Using HISS+SOC in the unnamed code, we calculated the lattice parameter a, density of states near the Fermi level and density of 6 crystals of space group P3m1, and the results are listed below.

```
crystal	a (Å)	DOS within 0.2 eV of the Fermi level (states/eV per atom)	density (g/cm³)
NbGaN2	3.160	0.325	6.49
NbAlN2	3.117	0.372	5.23
NbVN2	3.053	0.157	6.23
TaWN2	3.037	0.570	13.38
AlWN2	2.957	0.447	9.13
WMoN2	2.921	0.409	11.16
```

For density of states near the Fermi level, the extremes are TaWN2 (0.570 states/eV per atom), with the highest value, and NbVN2 (0.157 states/eV per atom), with the lowest value. There is a general tendency for the density to be higher in crystals whose density of states near the Fermi level is higher. Exceptions exist. Take NbAlN2: its density of states near the Fermi level, 0.372 states/eV per atom, is higher than that of NbGaN2, 0.325 states/eV per atom. Yet its density, 5.23 g/cm³, is lower than that of NbGaN2, 6.49 g/cm³. On average, the density of states near the Fermi level is 0.285 states/eV per atom for the 3 crystals that contain niobium, and 0.475 states/eV per atom for the others.